Using Quantum ESPRESSO at the PBEsol level, we have calculated the surface energy, density of states near the Fermi level and work function of 12 films with (001) faces that contain germanium. The results are collected in the table below.

| crystal | crystal structure | film | surface energy (J/m²) | DOS within 0.2 eV of the Fermi level (states/eV per atom) | work function (eV) |
|---|---|---|---|---|---|
| GeSb(001) | rock salt | 8.6 Å | 0.42 | 0.50 | 4.420 |
| LiGe(001) | I4_1/amd | 17.1 Å | 0.51 | 0.21 | 3.351 |
| NiPdGe(001) | P4/nmm | 18.6 Å | 1.29 | 0.17 | 4.408 |
| Pt2Ge3(001) | Pnma | 9.3 Å | 1.36 | 0.34 | 4.697 |
| MoGe2(001) | I4/mmm | 4.1 Å | 1.68 | 1.33 | 4.481 |
| Ti2WGe6(001) | C222 | 13.4 Å | 1.69 | 0.64 | 4.018 |
| CoNiSiGe(001) | P2_1 | 9.0 Å | 1.70 | 0.65 | 4.695 |
| TiSiGe(001) | P2/c | 12.0 Å | 1.91 | 0.57 | 4.757 |
| Hf3Co2Ge3(001) | Cmcm | 13.2 Å | 1.92 | 0.71 | 4.542 |
| MoGe(001) | P2_13 | 7.4 Å | 1.98 | 0.69 | 4.256 |
| Ta2NbGe6(001) | C222 | 13.5 Å | 2.04 | 0.64 | 4.420 |
| Fe2SiGe(001) | P2_1 | 4.5 Å | 2.08 | 0.72 | 4.580 |

In broad terms, the surface energy tends to be higher where the density of states near the Fermi level is higher. One exception is MoGe2(001) relative to Ta2NbGe6(001). The density of states near the Fermi level is 1.33 states/eV per atom for MoGe2(001) and 0.64 states/eV per atom for Ta2NbGe6(001), but the surface energy of MoGe2(001), 1.68 J/m², is lower than the 2.04 J/m² of Ta2NbGe6(001). The highest density of states near the Fermi level in the table belongs to MoGe2(001) (1.33 states/eV per atom), and the lowest to NiPdGe(001) (0.17 states/eV per atom).